**Minimum optical phonon frequency and bulk modulus for a set of crystals of three elements**

The minimum optical phonon frequency and bulk modulus of 17 crystals of three elements were computed with PET-OMAD-S in UPET. The table collects the results.

```
crystal   structure  min. optical phonon at Γ (cm⁻¹)  bulk modulus (GPa)
Zn4BeS5       I-4m2                             71.9                79.1
Cd6Te5Se       P2/m                             23.9                54.9
Sc5Al2N7       C2/m                            145.4               211.1
TaVN2          Pmm2                            231.8               307.6
TiInAg2     Heusler                            111.3               108.7
ZnSnTe2        R-3m                             46.4                49.6
SrAuSb     P6_3/mmc                             29.1                53.3
InAsO4       I4_1/a                            116.9               151.2
NaSb3O9      P6/mmm                             74.6               136.4
SrNiCl6        R-3m                            −40.3                19.2
Sr3SbP         Pmm2                             61.3                27.4
TiAlN2        I-42d                            179.3               194.4
Ta3AlC        Pm-3m                            151.5               211.3
ReW2O9        P-3m1                            153.5               237.4
AlInS3     P6_3/mmc                            −36.6                82.4
MgZnO2       P4/mmm                            193.9               175.7
LiInTe2       I-42d                             43.4                26.9
```

Crystals with a higher minimum optical phonon frequency mostly have a higher bulk modulus as well. Compare Sr3SbP and AlInS3. The minimum optical phonon frequency is 61.3 cm⁻¹ for Sr3SbP and −36.6 cm⁻¹ for AlInS3. The bulk modulus of Sr3SbP, 27.4 GPa, is nevertheless lower than that of AlInS3, 82.4 GPa. Of all entries, TaVN2 has the highest minimum optical phonon frequency (231.8 cm⁻¹). SrNiCl6 has the lowest (−40.3 cm⁻¹). The 3 crystals that contain nitrogen have a mean minimum optical phonon frequency of 185.5 cm⁻¹. The others have a mean of 71.5 cm⁻¹. We report imaginary phonon frequencies as negative values. Their presence indicates that the structure does not remain stable in this form.